A comparison of band gap and minimum optical phonon frequency in crystals of space group P4/nmm

Calculations with WC in SIESTA provided the band gap and minimum optical phonon frequency of 12 crystals of space group P4/nmm, which are presented in the following table. The mean atomic mass given in the table is not a calculated quantity. It follows directly from the chemical formula.

| crystal | band gap (eV) | min. optical phonon at Γ (cm⁻¹) | mean atomic mass (u) |
|---|---|---|---|
| PtSO | 0.000 | -345.22 | 81.0 |
| WO3 | 0.411 | -151.68 | 58.0 |
| CsNaSe | 1.379 | -79.96 | 78.3 |
| NaAuSe | 0.000 | -66.95 | 99.6 |
| SnSO | 0.000 | -52.18 | 55.6 |
| KCdSb | 0.000 | 32.97 | 91.1 |
| SrCuSeF | 1.410 | 59.03 | 62.3 |
| CaCdPF | 1.334 | 66.22 | 50.6 |
| CaLiSb | 0.828 | 79.22 | 56.3 |
| MoSO | 0.000 | 104.83 | 48.0 |
| MgAlSi | 0.000 | 134.99 | 26.5 |
| ZrSO | 0.608 | 167.91 | 46.4 |

The minimum optical phonon frequency ranges from -345.22 cm⁻¹ for PtSO to 167.91 cm⁻¹ for ZrSO. On the whole, a higher minimum optical phonon frequency is accompanied by a lower mean atomic mass.

KCdSb and WO3 go against this tendency. KCdSb has the higher minimum optical phonon frequency of the two (32.97 cm⁻¹ against -151.68 cm⁻¹). Yet its mean atomic mass is higher: 91.1 u against 58.0 u. A further exception concerns NaAuSe and PtSO: NaAuSe has the higher minimum optical phonon frequency (-66.95 cm⁻¹ against -345.22 cm⁻¹), yet its mean atomic mass is higher than that of PtSO (99.6 u against 81.0 u). Where a phonon frequency in the table is listed as negative, it stands for an imaginary frequency, and the structure is accordingly not stable in this form.